# Overview of band gap and isotopically pure lattice thermal conductivity at 300 K in crystals that contain arsenic

For 9 crystals that contain arsenic, the band gap and isotopically pure lattice thermal conductivity at 300 K were calculated with r2SCAN using the unnamed code, and the results are given below.

```json
[
  {"crystal": "AlIn5Sb3As3", "structure": "P3m1", "band gap (eV)": 0.000, "lattice thermal conductivity at 300 K, single isotopes (W/(m K))": 8.98},
  {"crystal": "Ga4In2Sb3As3", "structure": "P3m1", "band gap (eV)": 0.000, "lattice thermal conductivity at 300 K, single isotopes (W/(m K))": 15.52},
  {"crystal": "In4Sb3As", "structure": "Amm2", "band gap (eV)": 0.000, "lattice thermal conductivity at 300 K, single isotopes (W/(m K))": 11.40},
  {"crystal": "Ga2SbAs", "structure": "Pmn2_1", "band gap (eV)": 0.342, "lattice thermal conductivity at 300 K, single isotopes (W/(m K))": 21.45},
  {"crystal": "Al4CdAs4Te", "structure": "R3m", "band gap (eV)": 1.114, "lattice thermal conductivity at 300 K, single isotopes (W/(m K))": 12.11},
  {"crystal": "Al4SbAsP2", "structure": "I-42m", "band gap (eV)": 1.253, "lattice thermal conductivity at 300 K, single isotopes (W/(m K))": 40.21},
  {"crystal": "Ga4AsP3", "structure": "P3m1", "band gap (eV)": 1.393, "lattice thermal conductivity at 300 K, single isotopes (W/(m K))": 51.83},
  {"crystal": "Al3InAs4", "structure": "Amm2", "band gap (eV)": 1.582, "lattice thermal conductivity at 300 K, single isotopes (W/(m K))": 29.56},
  {"crystal": "Al3InAsP3", "structure": "Pmm2", "band gap (eV)": 1.717, "lattice thermal conductivity at 300 K, single isotopes (W/(m K))": 32.66}
]
```

The mean band gap is 0.319 eV among the 5 crystals that contain antimony and 1.452 eV among the others. Most crystals with a higher isotopically pure lattice thermal conductivity at 300 K also show a larger band gap, although the pattern is not strict. Al4SbAsP2 has a higher isotopically pure lattice thermal conductivity at 300 K than Al3InAs4 (40.21 W/(m K) against 29.56 W/(m K)), yet its band gap is smaller: 1.253 eV against 1.582 eV.